We report here the band gaps of 8 crystals that contain strontium, as calculated at the B3LYP level in the unnamed code. The crystal structures used in these calculations had previously been relaxed with PBE. The mean atomic mass given in the table is derived from the composition alone and is not a result of the calculations.

```
crystal        structure  mean atomic mass (u)  band gap (eV)
BaSrTi2O6           I4mm                  41.7           3.61
SrCaNCl              R3m                  44.3           3.66
SrCaTi4Pb2O12     I4/mmm                  46.3           3.64
SrTi2PbO6         P4/mmm                  48.7           3.62
BaSrHfTiO6         F-43m                  54.7           4.29
NaSr2Ta3O10       P4/mmm                  56.3           3.89
SrCaHf2O6         P4/mmm                  58.1           5.63
BaSrHf2O6          Fm-3m                  67.8           5.60
```

The band gap and the mean atomic mass broadly increase together across the table. This tendency is not without exceptions. SrCaNCl has a larger band gap than SrTi2PbO6 (3.66 eV against 3.62 eV), yet its mean atomic mass is lower (44.3 u against 48.7 u). Of the crystals considered, SrCaHf2O6 has the largest band gap, at 5.63 eV, whereas BaSrTi2O6, at 3.61 eV, has the smallest. Of the crystals in the table, 3 contain hafnium. Their mean band gap is 5.17 eV, whereas the remaining crystals average 3.68 eV.